### Calculated shear modulus, volume per atom, bulk modulus and minimum optical phonon frequency of crystals of space group P4/mmm that contain oxygen

For 8 crystals of space group P4/mmm that contain oxygen, the shear modulus, volume per atom, bulk modulus and minimum optical phonon frequency were calculated with MACE-MPA-0 using MACE. The results are given below.

```
crystal	shear modulus (GPa)	volume per atom (Å³)	bulk modulus (GPa)	min. optical phonon at Γ (cm⁻¹)
La3Ti2AlO9	92.0	11.969	202.00	24.8
Sr3Nb2SnO9	74.4	13.751	145.75	10.3
Sr3Hf2TaO9	88.6	13.931	166.76	-27.9
Ba4Zr2HfSnO12	87.1	15.089	147.21	-30.1
RbLaPb2O6	55.0	15.743	108.16	-71.5
SrFe2SnO6	67.5	12.012	163.76	-171.4
SrRuSO2	23.2	16.150	93.69	-179.9
CaTiSeO2	56.5	15.957	100.64	-288.4
```

Of the crystals listed, La3Ti2AlO9 has the highest minimum optical phonon frequency (24.8 cm⁻¹) and CaTiSeO2 the lowest minimum optical phonon frequency (-288.4 cm⁻¹). In most cases, a higher minimum optical phonon frequency goes with a higher shear modulus. The tendency does not hold for Sr3Nb2SnO9 and Sr3Hf2TaO9. The minimum optical phonon frequency of Sr3Nb2SnO9 is higher, 10.3 cm⁻¹ against -27.9 cm⁻¹, but its shear modulus, 74.4 GPa, is lower than that of Sr3Hf2TaO9, 88.6 GPa. In the table of phonon frequencies, a negative value represents an imaginary frequency, which indicates that the structure is not stable in this form.